**Point defects in crystals that contain hafnium: maximum shift of a host atom and outward shift of the neighbours**

Below you'll find maximum shift of a host atom and outward shift of the neighbours of 7 point defects in crystals that contain hafnium, as calculated with PBE in Quantum ESPRESSO 7.5.

| crystal | crystal structure | defect | max. shift of a host atom (Å) | mean outward shift of neighbours (Å) |
|---|---|---|---|---|
| HfTiW4 | F-43m | Ti vacancy, cell of 23 atoms | 0.01 | 0.0 |
| ZrHfTiSe6 | – | Hf vacancy, sheet, cell of 35 atoms | 0.10 | 0.0 |
| ZrHfC2 | R-3m | Hf vacancy, cell of 27 atoms | 0.12 | 0.1 |
| ZrHf3O8 | Pmm2 | O vacancy (site 6 of 6), cell of 23 atoms | 0.10 | −0.1 |
| ZrHfGe2O8 | I-4 | Ge vacancy (site 2 of 2), cell of 23 atoms | 0.25 | 0.2 |
| Hf | fcc | Hf vacancy, cell of 26 atoms | 0.05 | 0.1 |
| ZrHfTi2Se8 | Pm | Se vacancy (site 4 of 8), cell of 23 atoms | 0.53 | 0.3 |

The largest maximum shift of a host atom in the table belongs to the Se vacancy in ZrHfTi2Se8 at 0.53 Å, and the smallest to the Ti vacancy in HfTiW4 at 0.01 Å. Mostly, the crystals with a larger outward shift of the neighbours also show a larger maximum shift of a host atom. Not every crystal follows the trend. For the Ti vacancy in HfTiW4 the outward shift of the neighbours is 0.0 Å, larger than the −0.1 Å of the O vacancy in ZrHf3O8, and still its maximum shift of a host atom (0.01 Å) is smaller than that of the O vacancy in ZrHf3O8 (0.10 Å).